Density of states near the Fermi level and volume per atom of crystals that contain titanium

The values of density of states near the Fermi level and volume per atom below were calculated, not measured. They cover 9 crystals that contain titanium and were obtained with vdW-DF-C09 in SIESTA 5.4.2.

| crystal | structure | DOS within 0.2 eV of the Fermi level (states/eV per atom) | volume per atom (Å³) |
|---|---|---|---|
| Ti2Ga | P6_3/mmc | 1.16 | 15.75 |
| Ti2FeTe3Se | Cm | 1.06 | 21.85 |
| TiVGe2 | Cmmm | 0.68 | 15.00 |
| Ti4Cr2AlSn | R-3m | 0.51 | 15.32 |
| TiAlCu6 | Pmm2 | 0.45 | 12.20 |
| HfTiMoN3 | Imm2 | 0.40 | 10.34 |
| TiN | rock salt | 0.40 | 9.40 |
| TiFeBi2O6 | R-3 | 0.39 | 12.12 |
| Ti5C2N3 | R-3m | 0.32 | 9.63 |

For the volume per atom, TiN marks the low end of the table and Ti2FeTe3Se the high end. Sorting by the volume per atom roughly sorts the crystals by the density of states near the Fermi level as well, in the same direction. The tendency does not hold for TiFeBi2O6 and TiN. TiFeBi2O6 has a larger volume per atom (12.12 Å³ vs. 9.40 Å³). Its density of states near the Fermi level is nonetheless lower (0.39 states/eV per atom vs. 0.40 states/eV per atom). For the 3 crystals that contain nitrogen, the mean volume per atom is 9.79 Å³. For the rest it is 15.37 Å³.